Computed volume per atom and band gap for a set of crystals of space group C2/c

For 16 crystals of space group C2/c, the volume per atom and band gap were calculated with r2SCAN using VASP 6.6.1, and the results are given below.

| crystal | volume per atom (Å³) | band gap (eV) |
|---|---|---|
| Li7TaAs4 | 18.5 | 1.9 |
| Ta2O5 | 12.0 | 3.6 |
| Al2Si2O7 | 10.5 | 6.1 |
| YSc2In2N5 | 12.6 | 1.9 |
| MgSiO3 | 10.7 | 5.5 |
| Co4B3 | 8.1 | 0.0 |
| Ta3WC4 | 11.0 | 0.0 |
| YTaS4 | 21.7 | 0.8 |
| Li7NbAs4 | 18.6 | 1.7 |
| Na3BSe3 | 23.3 | 2.5 |
| K2Bi4S7 | 29.3 | 1.6 |
| LaNbSe4 | 26.9 | 0.3 |
| HfNb3N4 | 10.9 | 0.0 |
| NaFeSn2O6 | 13.8 | 1.6 |
| TiSi2O6 | 11.7 | 3.9 |
| Ni4B3 | 8.3 | 0.0 |

The band gap and the volume per atom appear to be unrelated for the crystals listed here. The volume per atom ranges from 8.1 Å³ for Co4B3 to 29.3 Å³ for K2Bi4S7.